This table holds Debye temperature, mean nearest-neighbour distance and longitudinal speed of sound for 8 crystals of four elements. The calculations used MACE-MPA-0+D3(BJ) as implemented in MACE.

| crystal | structure | elastic Debye temperature (K) | mean nearest-neighbour distance (Å) | longitudinal speed of sound (km/s) |
|---|---|---|---|---|
| MgTaVO6 | Amm2 | 284 | 1.81 | 4.7 |
| TiSi2SnO8 | C2 | 217 | 1.68 | 3.3 |
| LaTaGe2O8 | I-4m2 | 464 | 1.85 | 6.5 |
| La2TaNbO8 | P2 | 405 | 2.01 | 5.6 |
| SrTi2SnO6 | Fm-3m | 624 | 2.12 | 7.7 |
| Al4Ga4PN7 | Cm | 615 | 1.93 | 7.5 |
| Al2AsPO8 | I-4 | 363 | 1.64 | 4.3 |
| ScInCu2O4 | C2/m | 364 | 1.92 | 5.7 |

In most cases, the crystal with the higher longitudinal speed of sound also has the larger mean nearest-neighbour distance. LaTaGe2O8 is an exception. Its longitudinal speed of sound is higher than that of La2TaNbO8 (6.5 km/s against 5.6 km/s), but its mean nearest-neighbour distance is smaller (1.85 Å against 2.01 Å). SrTi2SnO6 has the largest mean nearest-neighbour distance, at 2.12 Å. Al2AsPO8 has the smallest mean nearest-neighbour distance, at 1.64 Å.